## Table of longitudinal speed of sound and transverse speed of sound for crystals that contain tin

In this exercise we look at 9 crystals that contain tin. Their longitudinal speed of sound and transverse speed of sound were calculated with PBEsol, using the unnamed code, and are listed in the table.

| crystal | structure | longitudinal speed of sound (km/s) | transverse speed of sound (km/s) |
|---|---|---|---|
| Si4GeSn2C5 | Cm | 7.50 | 4.342 |
| GeSn3O8 | C2/m | 6.95 | 3.780 |
| InNi3Sn2 | P6/mmm | 4.86 | 2.596 |
| NiPdSn2 | P-3m1 | 4.47 | 2.172 |
| Sc2Au2GeSn | P-4m2 | 4.34 | 2.308 |
| Li4Cd2GeSnS8 | Pm | 4.25 | 2.144 |
| CdSn4S5 | I4 | 4.05 | 2.126 |
| NiSn2 | P-3m1 | 3.69 | 1.789 |
| MgSn2Br6 | P-31m | 3.26 | 1.556 |

Si4GeSn2C5 has the highest longitudinal speed of sound in the table, 7.50 km/s, and MgSn2Br6 the lowest, 3.26 km/s. A higher longitudinal speed of sound mostly goes with a higher transverse speed of sound in this table. Against this tendency, NiPdSn2 has a higher longitudinal speed of sound than Sc2Au2GeSn (4.47 km/s against 4.34 km/s) and still a lower transverse speed of sound (2.172 km/s against 2.308 km/s). Grouping the crystals helps here: the 4 that contain germanium have a mean longitudinal speed of sound of 5.76 km/s, the rest a mean of 4.07 km/s.